Using UPET 0.3.1 with PET-OMAD-S, we computed the Poisson's ratio and minimum optical phonon frequency of 8 crystals that contain titanium. The results are listed in the table.

| crystal | Poisson's ratio | min. optical phonon at Γ (cm⁻¹) |
|---|---|---|
| Ti2Ru3MoSi3 (Amm2) | 0.31 | 97.71 |
| Ti2AlRu (P4/mmm) | 0.35 | 171.00 |
| TiO (NiAs type) | 0.20 | 236.14 |
| Hf3Ti4N7 (C2/m) | 0.26 | 101.95 |
| TiCoSi (Pnma) | 0.28 | 126.70 |
| TiSi3O8 (Pmmm) | 0.24 | 150.89 |
| Hf3Ti5N8 (Pmmm) | 0.25 | 111.97 |
| TiCoSb (half-Heusler) | 0.29 | 231.67 |

TiO came out with the highest minimum optical phonon frequency, 236.14 cm⁻¹, and Ti2Ru3MoSi3 with the lowest minimum optical phonon frequency, 97.71 cm⁻¹. Within this set of crystals, Poisson's ratio and minimum optical phonon frequency showed no clear connection.